For 10 films that contain tungsten, the work function and density of states near the Fermi level were calculated with VASP 6.6.1 at the optB86b-vdW level and are given in the table. The geometries were taken from earlier relaxations with PBE.

| crystal | crystal structure | film | work function (eV) | DOS within 0.2 eV of the Fermi level (states/eV per atom) |
|---|---|---|---|---|
| Ta2W(001) | – | 10 Å, W at the surface | 4.28 | 1.45 |
| WPb2(0001) | P6_222 | 5.1 Å | 4.14 | 1.06 |
| TaW2(001) | Fmmm | 6.8 Å | 5.06 | 0.94 |
| AuW3(111) | – | 7 Å, Au at the surface | 5.05 | 0.92 |
| IrW(001) | Pmma | 14.6 Å | 5.31 | 0.81 |
| WGe2(100) | I4/mmm | 6.7 Å | 4.94 | 0.76 |
| WSiGe(110) | I4mm | 7.0 Å | 4.56 | 0.68 |
| Ta3NbWC5(100) | – | 9 Å, W at the surface | 4.98 | 0.42 |
| TaW2Si6(001) | Fmmm | 20.7 Å | 4.59 | 0.39 |
| NbWO4(100) | I-4m2 | 8.0 Å | 3.86 | 0.26 |

Comparing the density of states near the Fermi level with the work function for these crystals gives no clear relation.